Table of outward shift of the neighbours and maximum shift of a host atom for titanium vacancies

The table lists the outward shift of the neighbours and maximum shift of a host atom of 11 titanium vacancies, calculated with MEAM in LAMMPS.

```
crystal    crystal structure                                                                 defect  mean outward shift of neighbours (Å)  max. shift of a host atom (Å)
TiAlNi2              Heusler                                           Ti vacancy, cell of 31 atoms                                -0.279                           0.28
Ti4Al11Ni               P4mm                             Ti vacancy (site 3 of 4), cell of 31 atoms                                -0.101                           0.17
Ti3Al               P6_3/mmc                                           Ti vacancy, cell of 23 atoms                                -0.025                           0.06
TiPt                    Pmma                                           Ti vacancy, cell of 31 atoms                                -0.021                           0.04
TiAlNi6               P4/mmm                                           Ti vacancy, cell of 31 atoms                                -0.020                           0.03
TiAl3                   C2/m                                           Ti vacancy, cell of 23 atoms                                -0.015                           0.07
TiAl2                   Cmmm                                           Ti vacancy, cell of 35 atoms                                -0.013                           0.04
Ti                       fcc                                           Ti vacancy, cell of 26 atoms                                 0.007                           0.05
TiCo2            cubic Laves                                           Ti vacancy, cell of 23 atoms                                 0.022                           0.03
TiN                   I4/mmm  Ti vacancy, −4.5% biaxial strain in the (001) plane, cell of 31 atoms                                 0.097                           0.23
Ti2Ni           antifluorite                                           Ti vacancy, cell of 23 atoms                                 0.173                           0.45
```

At 0.173 Å, the outward shift of the neighbours of the Ti vacancy in Ti2Ni is the largest in the table. At -0.279 Å, that of the Ti vacancy in TiAlNi2 is the smallest. Here the maximum shift of a host atom says little about the outward shift of the neighbours. The mean outward shift of the neighbours is -0.076 Å among the 6 crystals that contain aluminium and 0.056 Å among the rest.